This section reports mean nearest-neighbour distance and surface energy of 9 films with (11-20) faces that contain arsenic, computed with PET-OMat-S in UPET.

```
crystal              crystal structure    film  mean nearest-neighbour distance (Å)  surface energy (J/m²)
SrPtAs(11-20)                 P6_3/mmc   6.4 Å                                 2.68                   0.81
CaGa2As2(11-20)                   R-3m   8.1 Å                                 2.55                   0.66
GaAlAs2(11-20)                     R3m   8.0 Å                                 2.46                   0.63
AlAs(11-20)                  NiAs type   5.6 Å                                 2.52                   0.61
Al2GaIn2As5(11-20)                 R3m   8.3 Å                                 2.50                   0.51
AlGa4Sb2As3(11-20)                 R3m   6.2 Å                                 2.54                   0.50
Ga4InAs5(11-20)                    R3m   8.1 Å                                 2.49                   0.49
Al2Ga3Sb2As3(11-20)                R3m   4.1 Å                                 2.48                   0.42
GaBAs2(11-20)                      R3m  14.9 Å                                 2.18                   0.33
```

The surface energy ranges from 0.33 J/m² for GaBAs2(11-20) to 0.81 J/m² for SrPtAs(11-20). Crystals with a higher surface energy tend to have a larger mean nearest-neighbour distance as well, though not in every case. The tendency does not hold for GaAlAs2(11-20) compared with AlGa4Sb2As3(11-20). With a higher surface energy (0.63 J/m², against 0.50 J/m² for AlGa4Sb2As3(11-20)), GaAlAs2(11-20) has a smaller mean nearest-neighbour distance, 2.46 Å against 2.54 Å.